### Fermi velocity and density of states near the Fermi level of crystals of space group I4/mmm

We calculated Fermi velocity and density of states near the Fermi level for 11 crystals of space group I4/mmm with LDA, using FLEUR MaX-R8.1, and put the results in the table below. Before any of this, the crystal structures were relaxed using PBE. The mean atomic mass is fixed by the formula alone and isn't an output of the calculations.

```
crystal  mean Fermi velocity (×10⁵ m/s)  mean atomic mass (u)  DOS within 0.2 eV of the Fermi level (states/eV per atom)
Hf2Au                             4.789                   185                                                      0.379
TaPd3                             5.123                   125                                                      0.378
In                               14.120                   115                                                      0.464
PtGe2                             6.157                   113                                                      0.562
TaGa3                             4.385                    98                                                      0.244
TaNi3                             4.303                    89                                                      0.384
TaSi2                             7.331                    79                                                      0.287
Cu2Rh                             3.101                    77                                                      1.086
HfAl3                             6.331                    65                                                      0.327
ZrAl3                             5.835                    43                                                      0.351
LiAl3                            10.715                    22                                                      0.344
```

The highest Fermi velocity in the table belongs to In, at 14.120 ×10⁵ m/s, and the lowest to Cu2Rh, at 3.101 ×10⁵ m/s. If you try to line up density of states near the Fermi level against Fermi velocity here, no pattern really shows up.